Crystals of space group P3m1: band gaps

For 7 crystals of space group P3m1, the table lists band gaps as calculated at the PBE+D3(BJ) level in Quantum ESPRESSO 7.5. Structural relaxation was done separately, with PBE, before these runs. Unlike the other columns, the mean atomic mass is fixed by the formula.

| crystal | mean atomic mass (u) | band gap (eV) |
|---|---|---|
| In3Ag7 | 110.0 | 0.000 |
| GaInP2 | 61.6 | 0.649 |
| Zn2CdSe3 | 80.0 | 0.694 |
| Zn2CdTe3 | 104.3 | 0.749 |
| Zn2CdS3 | 56.6 | 1.398 |
| MgZnO2 | 30.4 | 1.750 |
| ZnBeS2 | 34.6 | 3.104 |

Where the mean atomic mass is higher, the band gap tends to be smaller. The tendency does not hold for Zn2CdTe3 and GaInP2. Although Zn2CdTe3 has the higher mean atomic mass, 104.3 u compared with 61.6 u, its band gap of 0.749 eV is larger than the 0.649 eV of GaInP2.